**Crystals that contain germanium: volume per atom and formation energy**

For 19 crystals that contain germanium, the table gives volume per atom and formation energy. The values come from WC calculations that I run in SIESTA. The column with the mean atomic mass needs no calculation beyond the formula.

```
crystal	mean atomic mass (u)	volume per atom (Å³)	formation energy (eV/atom)
GeSn2Pb (Pm)	129.31	33.837	0.159
GeBi2Te2Se2 (Imm2)	129.10	30.758	-0.130
GeSn (P3m1)	95.67	29.345	0.075
BaGe2 (CdI2 type)	94.20	27.596	-0.656
Ge3Te2Se (I4/mmm)	92.01	25.250	-0.148
Ge2Sb2Se5 (Cm)	87.07	26.103	-0.247
Co2Pt2Si3Ge (Pm)	83.11	13.606	-0.578
SiGePbC (R3m)	79.98	20.184	0.614
ZrTiGe2 (Pmma)	71.09	17.452	-0.586
Si3Ge5Sn2 (I-4m2)	68.48	24.487	0.068
ZrTiSiGe (Pmmm)	59.95	16.784	-0.566
Ge5Sn2S7 (C2/m)	58.93	21.049	-0.376
Mg2GeSn5O8 (Pm)	52.67	15.188	-1.588
ScVSiGe (P2_1)	49.15	15.773	-0.578
Ti4Si3Ge (P2/m)	43.54	14.721	-0.580
SiGeSn2O8 (P-1)	38.84	10.516	-1.925
SiGe2SnO8 (Imm2)	35.00	9.941	-1.831
Zr2SiGeO8 (I-4)	34.26	10.161	-2.928
Si7Ge (P3m1)	33.65	20.617	0.018
```

SiGe2SnO8 has the smallest volume per atom, 9.941 Å³, and GeSn2Pb the largest, 33.837 Å³. Crystals with a higher mean atomic mass mostly have a larger volume per atom as well, though not without exception. Compare Co2Pt2Si3Ge with Si7Ge. The mean atomic mass is 83.11 u for Co2Pt2Si3Ge and 33.65 u for Si7Ge. The volume per atom is 13.606 Å³ and 20.617 Å³. So Co2Pt2Si3Ge has the higher mean atomic mass and yet the smaller volume per atom.

The calculations do not tell us whether every one of these crystals can be made, and some are known only on paper.